Using VASP 6.6.1 at the PBE level, we have calculated the effective hole mass, band gap and mean nearest-neighbour distance of 6 single layers. The results are collected in the table below.

| crystal | hole mass (mₑ) | band gap (eV) | mean nearest-neighbour distance (Å) |
|---|---|---|---|
| Hf2TiSe2S4 | 0.18 | 0.4 | 2.520 |
| Bi3Sb3Se5S4 | 1.41 | 0.6 | 2.756 |
| La2Bi2SeS3O2 | 0.16 | 0.8 | 2.559 |
| ZrHf2SeS5 | 0.24 | 1.0 | 2.564 |
| AlGaIn2Se4 | 3.12 | 1.6 | 2.540 |
| PbCl2 | 1.93 | 3.1 | 2.940 |

On the whole, the data show a positive tendency, with a larger effective hole mass mostly found alongside a larger band gap. Comparing La2Bi2SeS3O2 with Hf2TiSe2S4 illustrates a departure from the trend. With a band gap of 0.8 eV against 0.4 eV, La2Bi2SeS3O2 might be expected to follow the pattern, yet its effective hole mass of 0.16 mₑ is smaller than the 0.18 mₑ found for Hf2TiSe2S4. Of the crystals considered, PbCl2 has the largest band gap, at 3.1 eV, whereas Hf2TiSe2S4 has the smallest, at 0.4 eV.